**Results for oxygen interstitials, maximum shift of a host atom and maximum atomic spin moment**

Calculated here with PBEsol in VASP: maximum shift of a host atom and maximum atomic spin moment of 6 oxygen interstitials, one row per crystal.

```
crystal	crystal structure	defect	max. shift of a host atom (Å)	max. spin moment of an atom (μB)
Co2Sb	P4/nmm	O interstitial, cell of 25 atoms	0.196	0.9
CuCrO2	C2/m	O interstitial, cell of 33 atoms	0.221	2.7
BaSrZrTiO6	F-43m	O interstitial, cell of 31 atoms	0.507	1.0
NiO	R-3m	O interstitial, cell of 29 atoms	0.704	1.2
Cr2Se3	R-3	O interstitial, cell of 31 atoms	0.739	2.6
KFeCl4	P2_1/c	O interstitial, cell of 25 atoms	0.868	3.7
```

- Of all entries, the O interstitial in KFeCl4 comes out with the largest maximum shift of a host atom (0.868 Å) and the O interstitial in Co2Sb with the smallest maximum shift of a host atom (0.196 Å).
- Crystals with a larger maximum shift of a host atom tend to have a larger maximum atomic spin moment as well, though not in every case.
- Compared with the O interstitial in CuCrO2, the O interstitial in NiO has a larger maximum shift of a host atom, 0.704 Å against 0.221 Å, and nevertheless a smaller maximum atomic spin moment, 1.2 μB against 2.7 μB.